I calculated the minimum direct gaps of 13 crystals that contain carbon with PBEsol. The program used was GPAW. The results are collected in the table. A relaxation with PBE was done first. The calculations here use the resulting structures. Unlike the other values, the mean atomic mass is not a result of the calculations. It is taken from the formula.

| crystal | structure | minimum direct gap (eV) | mean atomic mass (u) |
|---|---|---|---|
| MgAl2C2 | P-3m1 | 2.92 | 20.5 |
| MgZnB4C4 | P2/m | 1.10 | 18.1 |
| Si4GeC5 | Cm | 1.92 | 24.5 |
| SnC | P6_3mc | 0.68 | 65.4 |
| Si2SnCO8 | C2 | 2.79 | 26.2 |
| HfSiC2 | R3m | 1.21 | 57.6 |
| GeSiC2 | P-4m2 | 1.80 | 31.2 |
| SiCO4 | R-3m | 5.75 | 17.3 |
| MgCdB4C4 | P2/m | 1.05 | 22.8 |
| HfC | P6_3mc | 0.80 | 95.3 |
| Si7GeC8 | P3m1 | 3.22 | 22.8 |
| TiSi2C3 | P6_3mc | 1.09 | 23.3 |
| MgCO3 | R-3c | 5.57 | 16.9 |

The minimum direct gap ranges from 0.68 eV for SnC to 5.75 eV for SiCO4. Most crystals with a higher mean atomic mass show a smaller minimum direct gap. This does not have to hold for every pair. One exception can be seen when Si2SnCO8 is compared with MgZnB4C4. Si2SnCO8 has the higher mean atomic mass, 26.2 u against 18.1 u. But its minimum direct gap is larger, 2.79 eV against 1.10 eV. Another case is GeSiC2 compared with MgCdB4C4. Here GeSiC2 has 31.2 u for the mean atomic mass and MgCdB4C4 has 22.8 u. For the minimum direct gap, the value of GeSiC2 is 1.80 eV and that of MgCdB4C4 is 1.05 eV. This means that GeSiC2 has the higher mean atomic mass but a larger minimum direct gap. The 3 crystals that contain oxygen have a mean minimum direct gap of 4.70 eV. The other crystals have a mean minimum direct gap of 1.58 eV. Calculations of this kind do not show whether all of these crystals can be made. Some of them exist only on paper.